For 9 films with (110) faces, the mean nearest-neighbour distance and surface energy were calculated with PET-MAD-S 1.6. The calculations were run in UPET, and the results are collected in the table.

| crystal | crystal structure | film | mean nearest-neighbour distance (Å) | surface energy (J/m²) |
|---|---|---|---|---|
| ScTaB2(110) | Pmn2_1 | 8.4 Å | 2.07 | 3.000 |
| Hf2TaNbC4(110) | P4/mmm | 9.1 Å | 2.19 | 1.625 |
| SrF2(110) | fluorite | 4.1 Å | 2.37 | 0.608 |
| AlGaNi2(110) | Heusler | 4.1 Å | 2.46 | 1.599 |
| Al2Ru(110) | I4/mmm | 8.9 Å | 2.55 | 1.909 |
| InAs(110) | rock salt | 4.0 Å | 2.60 | 0.448 |
| TaRe2(110) | I4/mmm | 11.1 Å | 2.66 | 2.842 |
| Li2CdGe(110) | Heusler | 6.7 Å | 2.70 | 0.668 |
| Zr4AgAu(110) | P4/mmm | 4.6 Å | 2.83 | 1.696 |

Among the listed crystals, the mean nearest-neighbour distance is largest for Zr4AgAu(110), at 2.83 Å, and smallest for ScTaB2(110), at 2.07 Å. Between mean nearest-neighbour distance and surface energy, no clear connection can be made out for these crystals.